# Computed band gaps of crystals that contain scandium

Listed: 7 crystals that contain scandium, with their band gaps from WC calculations in FLEUR. Structural relaxation was done separately, with PBEsol. The mean atomic mass follows directly from the formula and was not calculated.

```
crystal       structure  band gap (eV)  mean atomic mass (u)
CuScO2             R-3m            2.2                 35.12
ScAl2InN4          P2/m            1.8                 33.72
ScBiO3             P3m1            1.4                 60.39
Sc3AlIn2N6         C2/m            1.1                 39.63
Y4Sc2GaInN8          Cm            0.7                 46.38
ScIr3        Cu3Au type            0.0                155.40
PrScZnAg           P4mm            0.0                 89.78
```

The band gap tends to be smaller where the mean atomic mass is higher. CuScO2 and ScAl2InN4 go against this. CuScO2 has the higher mean atomic mass (35.12 u against 33.72 u), yet its band gap is larger: 2.2 eV against 1.8 eV.